# Mean nearest-neighbour distance and minimum direct gap of films with (11-20) faces that contain tellurium

The following table gives calculated values for the mean nearest-neighbour distance and minimum direct gap of 8 films with (11-20) faces that contain tellurium. All values come from PBEsol calculations performed in VASP 6.6.1.

\begin{tabular}{lrrrr}
\hline
crystal & crystal structure & film & mean nearest-neighbour distance (Å) & minimum direct gap (eV) \\
\hline
Zn2TeS(11-20) & R3m & 6.1 Å & 2.354 & 1.911 \\
Mg3HgTe2S2(11-20) & P3m1 & 4.3 Å & 2.478 & 2.609 \\
Cd5Te2SeS2(11-20) & R3m & 6.5 Å & 2.563 & 1.509 \\
Cd2TeSe(11-20) & R3m & 8.9 Å & 2.644 & 1.325 \\
LiSbTe2(11-20) & P-3m1 & 4.3 Å & 2.735 & 1.227 \\
MgCdTe2(11-20) & R3m & 9.2 Å & 2.754 & 1.901 \\
MgHgTe2(11-20) & R3m & 9.2 Å & 2.756 & 1.299 \\
YInTeSe(11-20) & R3m & 6.3 Å & 2.834 & 1.278 \\
\hline
\end{tabular}

A larger minimum direct gap is usually accompanied by a smaller mean nearest-neighbour distance in this table. An exception is MgCdTe2(11-20) compared with Cd2TeSe(11-20). Its minimum direct gap is larger: 1.901 eV versus 1.325 eV. Its mean nearest-neighbour distance is larger: 2.754 Å versus 2.644 Å.

The extremes of the minimum direct gap in this set are Mg3HgTe2S2(11-20), at 2.609 eV, and LiSbTe2(11-20), at 1.227 eV, the former being the largest and the latter the smallest. Averaged over the 3 crystals that contain sulfur, the minimum direct gap is 2.010 eV. For the remaining crystals the average is 1.406 eV.